The table lists the formation energy, density and mean nearest-neighbour distance of 12 crystals of space group P6_3/mmc, which we calculate with PET-OMat-S in UPET.

| crystal | formation energy (eV/atom) | density (g/cm³) | mean nearest-neighbour distance (Å) |
|---|---|---|---|
| Ta2GaC | -0.5504 | 12.74 | 2.3440 |
| Co3Mo | -0.0669 | 9.90 | 2.4925 |
| Hf2InC | -0.7447 | 11.30 | 2.4926 |
| Ni3Sn | -0.1775 | 9.49 | 2.5654 |
| TaZn2 | -0.0912 | 11.49 | 2.6223 |
| LaCrGe3 | -0.4467 | 7.04 | 2.6328 |
| Mg2PtSi | -0.6158 | 6.57 | 2.6672 |
| HfOs2 | -0.4100 | 18.40 | 2.7112 |
| ThCoAu | -0.3288 | 12.73 | 2.7408 |
| Au2Ge | 0.0664 | 13.98 | 2.7733 |
| La2Ru2I | -0.6394 | 6.92 | 2.9682 |
| Mg3Cd | -0.0761 | 3.52 | 3.1183 |

The formation energy and the density show no clear relation in this table. Of all crystals listed, Au2Ge shows the highest formation energy, at 0.0664 eV/atom, while Hf2InC shows the lowest, at -0.7447 eV/atom.